Runs in SIESTA with vdW-DF-cx gave the density of states near the Fermi level, degree of spin polarisation near the Fermi level and net spin moment per atom of the 11 crystals of space group R-3m listed in the table. The calculations started from structures already relaxed with PBEsol.

```json
[
  {"crystal": "Mn2GaNi4Pb", "DOS within 0.2 eV of the Fermi level (states/eV per atom)": 0.58, "degree of spin polarisation (%)": 15, "net moment per atom (μB)": 1.011},
  {"crystal": "Mn2GaTlNi4", "DOS within 0.2 eV of the Fermi level (states/eV per atom)": 0.64, "degree of spin polarisation (%)": 22, "net moment per atom (μB)": 1.004},
  {"crystal": "Mn2GaInNi4", "DOS within 0.2 eV of the Fermi level (states/eV per atom)": 0.66, "degree of spin polarisation (%)": 28, "net moment per atom (μB)": 1.006},
  {"crystal": "MgMn2GaNi4", "DOS within 0.2 eV of the Fermi level (states/eV per atom)": 0.71, "degree of spin polarisation (%)": 35, "net moment per atom (μB)": 1.041},
  {"crystal": "Mn2GaCdNi4", "DOS within 0.2 eV of the Fermi level (states/eV per atom)": 0.74, "degree of spin polarisation (%)": 37, "net moment per atom (μB)": 1.036},
  {"crystal": "CoCu", "DOS within 0.2 eV of the Fermi level (states/eV per atom)": 1.03, "degree of spin polarisation (%)": 65, "net moment per atom (μB)": 0.749},
  {"crystal": "Co3Cu3Sn2", "DOS within 0.2 eV of the Fermi level (states/eV per atom)": 1.08, "degree of spin polarisation (%)": 61, "net moment per atom (μB)": 0.394},
  {"crystal": "Fe2NiRu", "DOS within 0.2 eV of the Fermi level (states/eV per atom)": 1.20, "degree of spin polarisation (%)": 17, "net moment per atom (μB)": 1.167},
  {"crystal": "Co3Rh", "DOS within 0.2 eV of the Fermi level (states/eV per atom)": 1.39, "degree of spin polarisation (%)": 30, "net moment per atom (μB)": 1.326},
  {"crystal": "Co3Ir", "DOS within 0.2 eV of the Fermi level (states/eV per atom)": 1.43, "degree of spin polarisation (%)": 23, "net moment per atom (μB)": 1.206},
  {"crystal": "CoRh", "DOS within 0.2 eV of the Fermi level (states/eV per atom)": 1.60, "degree of spin polarisation (%)": 11, "net moment per atom (μB)": 0.991}
]
```

No clear tendency linked the density of states near the Fermi level to the net spin moment per atom among these crystals. For the 5 crystals that contain gallium, the mean density of states near the Fermi level came to 0.67 states/eV per atom. For the remaining crystals it came to 1.29 states/eV per atom. The highest density of states near the Fermi level in the table was found for CoRh, at 1.60 states/eV per atom. The lowest density of states near the Fermi level was that of Mn2GaNi4Pb, at 0.58 states/eV per atom. The net spin moment per atom of Mn2GaTlNi4 (1.004 μB) was close to that of CoRh (0.991 μB). Their density of states near the Fermi level still differed clearly, at 0.64 states/eV per atom against 1.60 states/eV per atom.